Calculated change in volume per atom, gap between filled and empty levels and distance to the site's neighbours of point defects in crystals that contain chlorine

The table below lists the change in volume per atom, gap between filled and empty levels and distance to the site's neighbours of 6 point defects in crystals that contain chlorine, calculated with r2SCAN+D3(BJ) in GPAW.

| crystal | crystal structure | defect | change in volume (%) | gap between filled and empty levels (eV) | mean distance to neighbours (Å) |
|---|---|---|---|---|---|
| ZnCd2Cl6 | P-3m1 | 25% Ga | -0.747 | 0.19 | 2.584 |
| BiSCl | Pnma | 25% P | -0.262 | 0.00 | 2.671 |
| BiTeCl | P6_3mc | Se-doped, cell of 24 atoms | -0.254 | 0.00 | 2.921 |
| SrClF | P4/nmm | Pb-doped, cell of 24 atoms | 0.346 | 6.04 | 2.492 |
| BeCl2 | Ibam | Br-doped, cell of 30 atoms | 1.431 | 6.70 | 2.184 |
| CsCl | Cmmm | 25% S, −3% biaxial strain in the (110) plane | 2.054 | 0.16 | 3.717 |

In the majority of cases, the crystals of larger gap between filled and empty levels are those of smaller distance to the site's neighbours. An exception is CsCl with 25% S. Its gap between filled and empty levels (0.16 eV) is larger than that of BiSCl with 25% P (0.00 eV), yet its distance to the site's neighbours, 3.717 Å, is larger than the 2.671 Å of BiSCl with 25% P.